Calculations with SevenNet-l3i5 in SevenNet 0.13.0 gave the defect formation energy, outward shift of the neighbours and maximum shift of a host atom of 15 point defects in crystals that contain arsenic, which are listed here.

```
crystal      crystal structure                                                       defect  defect formation energy (eV)  mean outward shift of neighbours (Å)  max. shift of a host atom (Å)
CoAs2                   P2_1/c                   As vacancy (site 2 of 2), cell of 35 atoms                         1.656                                 0.106                           0.17
Al5GaAs6                  Pmm2            As-on-Al antisite (site 3 of 3), cell of 24 atoms                         1.583                                 0.053                           0.06
AlGa2As3                Cmc2_1  Al-on-As antisite (next to 1 Al and 3 Ga), cell of 24 atoms                         2.088                                 0.052                           0.07
Ga3AlAs4                  P3m1                   As vacancy (site 4 of 4), cell of 31 atoms                         2.551                                 0.039                           0.06
AlGa2AsP2                 P3m1                           P-on-Al antisite, cell of 24 atoms                         1.974                                -0.003                           0.12
Al2GaSbAs2                P3m1  Ga-on-Al antisite (next to 1 As and 3 Sb), cell of 24 atoms                         0.111                                -0.018                           0.03
Al2In2AsP3                  Pm                           P-on-As antisite, cell of 32 atoms                        -0.179                                -0.065                           0.08
InAs                  wurtzite                          As-on-In antisite, cell of 36 atoms                         0.730                                -0.092                           0.09
Ga2In6As7P                  Pm            As-on-In antisite (site 4 of 6), cell of 32 atoms                         1.311                                -0.095                           0.21
Al2Ga5As5P2                R3m                   As vacancy (site 4 of 5), cell of 41 atoms                         2.595                                -0.104                           0.14
Ga2InSb2As                P3m1           As-on-Sb antisite (next to 4 Ga), cell of 24 atoms                        -0.243                                -0.121                           0.15
Ga3AsP2                   P3m1          Ga vacancy (next to 1 As and 3 P), cell of 23 atoms                         2.838                                -0.187                           0.25
Ga3B4As7                   R3m                   Ga vacancy (site 1 of 3), cell of 41 atoms                         0.650                                -0.235                           0.32
CdSnAs2                   R-3m                          As-on-Sn antisite, cell of 28 atoms                         0.184                                -0.252                           0.26
GaInAsN                   P3m1   N-on-As antisite (next to 3 Ga and 1 In), cell of 36 atoms                         0.125                                -0.440                           1.23
```

In most cases, a larger outward shift of the neighbours goes with a smaller maximum shift of a host atom. The As vacancy in CoAs2 and the Ga-on-Al antisite in Al2GaSbAs2 run against this tendency: the As vacancy in CoAs2 has the larger outward shift of the neighbours (0.106 Å against -0.018 Å), yet its maximum shift of a host atom is larger (0.17 Å against 0.03 Å). Averaged over the 7 crystals that contain aluminium, the outward shift of the neighbours is -0.007 Å, against -0.165 Å for the rest.

Only neutral defects are treated, and atoms removed or added are taken from or given to the pure elements.